## Computed mean nearest-neighbour distance and surface energy of films with (001) faces

The data set covers 8 films with (001) faces. For each crystal it gives mean nearest-neighbour distance and surface energy, calculated with PET-OMat-S using UPET 0.3.1.

```
crystal,crystal structure,film,mean nearest-neighbour distance (Å),surface energy (J/m²)
ScN(001),rock salt,6.7 Å,2.20,1.2
AuSnSb(001),P2_13,10.0 Å,2.75,0.4
Zr2AlN3(001),I4/mmm,13.3 Å,2.08,1.2
HfN(001),rock salt,4.5 Å,2.18,1.2
PtP2(001),Pa-3,5.7 Å,2.21,1.1
YN(001),rock salt,12.1 Å,2.37,1.0
TaC(001),rock salt,17.9 Å,2.20,1.2
GeTe(001),P4/nmm,17.7 Å,2.82,0.1
```

A larger mean nearest-neighbour distance tends to go with a lower surface energy. The mean nearest-neighbour distance ranges from 2.08 Å for Zr2AlN3(001) to 2.82 Å for GeTe(001).